The table below lists the gap between filled and empty levels and maximum atomic spin moment of 8 point defects in crystals that contain titanium, all calculated with RPBE in SIESTA 5.4.2. The geometries used here come from an earlier relaxation with PBEsol.

\begin{tabular}{lrrrr}
\hline
crystal & crystal structure & defect & gap between filled and empty levels (eV) & max. spin moment of an atom (μB) \\
\hline
ZrTiO4 & Pmc2\_1 & Cl-doped, cell of 24 atoms & 0.19 & 0.401 \\
Hf3TiO8 & I-42m & Ta-doped, cell of 24 atoms & 0.00 & 0.417 \\
BaTiO3 & Amm2 & Ti vacancy, cell of 29 atoms & 0.00 & 0.452 \\
La2TiBiO6 & R3 & Zr-doped, cell of 40 atoms & 0.61 & 0.524 \\
MgTiO3 & R-3 & Cu-doped, cell of 40 atoms & 0.00 & 0.592 \\
SrTiGeO5 & P2\_1/c & Sr vacancy, cell of 31 atoms & 0.40 & 0.602 \\
TiSiGeSnO8 & Imm2 & P-doped, cell of 36 atoms & 0.67 & 0.717 \\
TiSi2O6 & C222 & Ta-doped, cell of 36 atoms & 0.79 & 0.822 \\
\hline
\end{tabular}

Crystals with a larger gap between filled and empty levels mostly show a larger maximum atomic spin moment too, even if a few do not follow this pattern. Compare Cl-doped ZrTiO4 with the Ti vacancy in BaTiO3. Although Cl-doped ZrTiO4 has the larger gap between filled and empty levels (0.19 eV versus 0.00 eV), its maximum atomic spin moment of 0.401 μB is smaller than that of the Ti vacancy in BaTiO3, which is 0.452 μB.